The following values of band gaps were calculated for 10 crystals of space group F-43m with SCAN, using VASP. Prior to these calculations, the structures were relaxed with PBEsol. The column of mean atomic mass follows from composition alone.

```
crystal     mean atomic mass (u)  band gap (eV)
MgZnAl4O8                     23           5.16
ZrSiO4                        31           5.38
MgZnGa4O8                     35           3.42
MgZnIn4O8                     48           2.11
ZrAlFe4                       57           0.00
BaSrZrHfO6                    59           3.96
LiAlCuAu                      74           0.00
TaNbCo4                       85           0.00
TaCo4Mo                       85           0.00
TiInAgPd                      94           0.00
```

The mean atomic mass is mostly lower where the band gap is larger, though not in every case. BaSrZrHfO6 and MgZnIn4O8 run against this tendency: BaSrZrHfO6 has the larger band gap (3.96 eV against 2.11 eV), yet its mean atomic mass is higher (59 u against 48 u). The mean band gap is 4.01 eV among the 5 crystals that contain oxygen and 0.00 eV among the others.